### Computed maximum atomic spin moment and volume per atom of crystals of space group P6_3/mmc

For 9 crystals of space group P6_3/mmc, the maximum atomic spin moment and volume per atom given below were calculated with PBE+U using VASP 6.6.1.

| crystal | max. spin moment of an atom (μB) | volume per atom (Å³) |
|---|---|---|
| Eu2Zn3Ir | 6.8 | 20.76 |
| CsMnF3 | 4.7 | 17.75 |
| K3VGe2O7 | 1.9 | 15.81 |
| Rb3MgNi2F9 | 1.8 | 14.63 |
| Ba3CrRu2O9 | 2.8 | 13.51 |
| Mn2GaInO5 | 4.6 | 13.04 |
| Ba3NiP2O9 | 1.8 | 12.27 |
| GaInNi2O5 | 1.7 | 11.92 |
| AlInNi2O5 | 1.7 | 11.49 |

In most pairs of crystals, the one whose volume per atom is larger also has the larger maximum atomic spin moment. Take K3VGe2O7 and Mn2GaInO5. The volume per atom of K3VGe2O7 is larger, 15.81 Å³ against 13.04 Å³, but its maximum atomic spin moment, 1.9 μB, is smaller than that of Mn2GaInO5, 4.6 μB. The mean maximum atomic spin moment is 1.8 μB for the 4 crystals that contain nickel and 4.2 μB for all other crystals in the table.